Energy above the bulk, mean nearest-neighbour distance and layer spacing of sheets that contain niobium

Calculations with PBE+D3(BJ) in the unnamed code gave the energy above the bulk, mean nearest-neighbour distance and layer spacing of 9 sheets that contain niobium. The table below shows the results.

| crystal | form | energy above the bulk (J/m²) | mean nearest-neighbour distance (Å) | layer spacing (Å) |
|---|---|---|---|---|
| NbWTe4 | 4 layers | 0.677 | 2.732 | 6.707 |
| NbWSe4 | 2 layers | 0.658 | 2.546 | 6.260 |
| TaNbWSe4S2 | 2 layers | 0.597 | 2.491 | 6.230 |
| NbSeS | 3 layers | 0.571 | 2.510 | 6.167 |
| Nb2W3Se5S5 | 2 layers | 0.575 | 2.465 | 6.127 |
| NbReMoS6 | 2 layers | 0.552 | 2.400 | 6.038 |
| TaNbWS6 | 2 layers | 0.595 | 2.437 | 5.951 |
| NbS2 | 2 layers | 0.622 | 2.468 | 5.803 |
| NbIr2BiS8 | 2 layers | 0.465 | 2.419 | 5.576 |

The energy above the bulk ranges from 0.465 J/m² for NbIr2BiS8 to 0.677 J/m² for NbWTe4. Most crystals with a larger mean nearest-neighbour distance also show a higher energy above the bulk. Compare NbSeS and TaNbWS6. The mean nearest-neighbour distance is 2.510 Å for NbSeS and 2.437 Å for TaNbWS6. The energy above the bulk is 0.571 J/m² for NbSeS and 0.595 J/m² for TaNbWS6. So NbSeS has the larger mean nearest-neighbour distance but the lower energy above the bulk. The 5 crystals that contain tungsten have a mean energy above the bulk of 0.620 J/m². The others have a mean of 0.552 J/m².